Computed density, mean nearest-neighbour distance and density of states near the Fermi level for a set of crystals of three elements

Below we give the density, mean nearest-neighbour distance and density of states near the Fermi level for 15 crystals of three elements, as calculated with vdW-DF-cx in SIESTA. The mean atomic mass column reflects the composition only and is not a result of the calculations.

\begin{tabular}{lrrrr}
\hline
crystal & density (g/cm³) & mean nearest-neighbour distance (Å) & mean atomic mass (u) & DOS within 0.2 eV of the Fermi level (states/eV per atom) \\
\hline
Ta2PdS6 (C2/m) & 6.486 & 2.4111 & 73.4 & 0.144 \\
AlAgSe2 (R3m) & 4.760 & 2.4391 & 73.2 & 0.147 \\
MnZnO2 (P-6m2) & 5.282 & 2.0568 & 38.1 & 0.149 \\
SiSn3C (R3m) & 5.583 & 2.3475 & 79.2 & 0.230 \\
Cu3Ag3Sn2 (Pmm2) & 9.367 & 2.7731 & 94.0 & 0.276 \\
CoRuSi4 (R-3m) & 5.423 & 2.3227 & 45.4 & 0.345 \\
LaGaGe (I4\_1md) & 6.744 & 2.7241 & 93.8 & 0.349 \\
AlPN2 (P-6m2) & 2.862 & 1.8348 & 21.5 & 0.379 \\
TaMoS4 (Pm) & 6.257 & 2.4303 & 67.5 & 0.453 \\
ZrPdPb2 (P4/nmm) & 11.356 & 2.9459 & 153.0 & 0.479 \\
ReMoTe4 (P-6m2) & 8.791 & 2.7293 & 132.1 & 0.613 \\
ZrNbO4 (P-4m2) & 6.336 & 2.0688 & 41.4 & 0.650 \\
CrAlC (R-3m) & 4.847 & 2.1593 & 30.3 & 0.807 \\
NiPtMo6 (P4/mmm) & 11.728 & 2.7135 & 103.7 & 0.823 \\
V2MnRu (P4/mmm) & 8.619 & 2.5012 & 64.5 & 0.823 \\
\hline
\end{tabular}

The mean atomic mass and the density follow a common trend: where the mean atomic mass is higher, the density is usually higher too. The trend does not hold for AlAgSe2 and ZrNbO4. Although the mean atomic mass of AlAgSe2 is higher (73.2 u against 41.4 u), its density is lower (4.760 g/cm³ against 6.336 g/cm³).

Density is the mean atomic mass divided by the volume per atom. In AlAgSe2 each atom occupies 25.5 Å³, against 10.8 Å³ in ZrNbO4, and this more than compensates for the heavier atoms, so AlAgSe2 is the less dense crystal. With 11.728 g/cm³, NiPtMo6 reaches the highest density of the set. AlPN2 marks the other end with 2.862 g/cm³. Averaged over the 3 crystals that contain aluminium, the density is 4.156 g/cm³. The other crystals give a mean of 7.664 g/cm³.